The table lists volume per atom and Poisson's ratio for 10 crystals that contain scandium, calculated with MACE-MPA-0 in MACE.

```
crystal	structure	volume per atom (Å³)	Poisson's ratio
Sc2CdO4	R3m	13.9	0.376
ScInCu2O4	C2/m	13.8	0.367
ScNb2AlO8	C222	12.9	0.359
ScCo5	P6/mmm	13.0	0.323
Sc3Ga2InN6	R3	13.7	0.319
Sc4PdPt3Sb4	P-43m	21.6	0.312
Sc3AlN4	P-6m2	12.6	0.310
ScNi3	Cu3Au type	12.8	0.296
ScAl2GaO6	R3	9.8	0.288
ScAlGa2O6	R-3	10.5	0.264
```

A larger volume per atom is mostly found in crystals whose Poisson's ratio is higher. ScNb2AlO8 does not fit this trend. Its Poisson's ratio is higher than that of Sc4PdPt3Sb4 (0.359 against 0.312), yet its volume per atom is smaller (12.9 Å³ against 21.6 Å³). The Poisson's ratio barely separates Sc4PdPt3Sb4 from Sc3AlN4 (0.312, 0.310). The volume per atom does: 21.6 Å³ for Sc4PdPt3Sb4, 12.6 Å³ for Sc3AlN4.